# Elastic constant C12, density of states near the Fermi level and elastic constant C44 for a set of crystals of space group Pm-3m

We calculated the elastic constant C12, density of states near the Fermi level and elastic constant C44 of 14 crystals of space group Pm-3m. The method was PBE, and the program was Quantum ESPRESSO.

```
crystal  C12 (GPa)  DOS within 0.2 eV of the Fermi level (states/eV per atom)  C44 (GPa)
Mn3PdN         111                                                       0.71      75.08
Ti4CN3         114                                                       0.37     184.16
Ca3GeAs          9                                                       0.94      12.30
La3AlC          32                                                       0.78      33.78
Hf3CrN4        110                                                       0.30     130.93
Hf3TiN4        115                                                       0.38     131.67
ZnNi3C         125                                                       0.83      38.09
Si              54                                                       0.43      12.86
Y4PS3           28                                                       0.37      36.83
La3AlGe         10                                                       1.10      11.19
Ca3GeN          34                                                       0.76      42.38
Sb              14                                                       0.50       9.67
Ni3PbC         118                                                       0.76      28.03
Ca3GeP          12                                                       0.92      15.65
```

The elastic constant C12 ranges from 9 GPa for Ca3GeAs to 125 GPa for ZnNi3C. The elastic constant C44 and the elastic constant C12 tend to rise together. A higher elastic constant C44 usually comes with a higher elastic constant C12. Among the departures from this tendency is Hf3CrN4. Its elastic constant C44 of 130.93 GPa exceeds the 28.03 GPa of Ni3PbC, whereas its elastic constant C12 (110 GPa) is lower than the 118 GPa found for Ni3PbC. Compare Ti4CN3 with ZnNi3C as well. Their elastic constants C44 are 184.16 GPa and 38.09 GPa, so the elastic constant C44 of Ti4CN3 is higher. Their elastic constants C12 are 114 GPa and 125 GPa. The elastic constant C12 of Ti4CN3 is thus lower, which again goes against the trend. In the series Ca3GeN 34 GPa, Ca3GeP 12 GPa, Ca3GeAs 9 GPa, one element moves down its group. The elastic constant C12 falls at each step.